Computed band gap and effective hole mass for crystals of 5 elements

The table lists the band gap and effective hole mass of 12 crystals of 5 elements, calculated with r2SCAN in the unnamed code. Structural relaxation was done separately, with PBE, before these calculations. Unlike the other columns, the mean atomic mass requires no calculation beyond the formula.

```
crystal	structure	band gap (eV)	hole mass (mₑ)	mean atomic mass (u)
MgZn3Cd2Hg2Se8	Cm	0.9	0.219	92.39
LaMnFeIr2As12	P-1	0.6	0.174	90.19
MgZnCdHgSe4	Aem2	1.1	0.268	89.82
AlGa2In2As2P3	Cm	1.1	0.191	63.88
Na4MgTe2BrCl	I4mm	1.1	0.551	54.09
ZrHfSiGeO8	Cm	4.3	4.616	41.54
NaCa2LaTi4O12	P-42m	2.3	1.770	31.28
Na4SiGeS5O	Cm	2.6	1.301	30.75
Mg2Zn2Si4P5N3	P1	1.5	0.784	30.54
Na4SiGeS4O2	Cm	3.1	1.829	29.41
Mg2Zn2Si4P3N5	P1	2.1	1.789	28.42
Mg4Ti2SiGeO12	R3	3.7	1.638	24.28
```

- Of the crystals listed, ZrHfSiGeO8 has the largest band gap (4.3 eV) and LaMnFeIr2As12 the smallest (0.6 eV).
- Crystals with a larger effective hole mass mostly have a larger band gap as well.
- The tendency fails for Mg2Zn2Si4P3N5 and Na4SiGeS5O. Although Mg2Zn2Si4P3N5 has the larger effective hole mass, 1.789 mₑ against 1.301 mₑ, its band gap of 2.1 eV is smaller than the 2.6 eV of Na4SiGeS5O.